The following values of maximum atomic spin moment, degree of spin polarisation near the Fermi level and formation energy were computed for 16 crystals of space group Pmmm. All calculations were performed with PBEsol in VASP.

```
crystal      max. spin moment of an atom (μB)  degree of spin polarisation (%)  formation energy (eV/atom)
Co2AgIr                                   1.5                             37.6                      0.2752
ErHfC4                                    2.4                             78.5                      0.1372
NbCoAgRu                                  0.8                             63.8                      0.0938
Co2NiPd                                   1.8                             76.2                      0.0634
Co5W                                      1.5                             43.6                      0.0606
CoPdPtW                                   0.1                             10.8                      0.0230
MnFe2Ni4Pd                                3.3                             59.2                     -0.0113
MnCo3Pd2Pt2                               2.8                             30.9                     -0.0240
ZnFeNi2                                   2.7                             49.7                     -0.1214
Fe2Ni2PdPt3                               3.1                             55.5                     -0.1573
Co3Pd3Si2                                 1.3                             66.8                     -0.2922
Lu2FeCoC2                                 1.2                             22.7                     -0.3256
AlCoNiPt                                  1.2                             57.2                     -0.4739
Fe3NiO4                                   3.7                             80.6                     -0.8096
TiCdH3F3                                  0.4                             61.8                     -1.4222
HfTi2CrN4                                 2.0                              6.0                     -1.5921
```

Of the crystals listed, Fe3NiO4 has the largest maximum atomic spin moment (3.7 μB), while CoPdPtW has the smallest maximum atomic spin moment (0.1 μB). If the crystals are sorted by degree of spin polarisation near the Fermi level, the values of maximum atomic spin moment show no recognisable trend.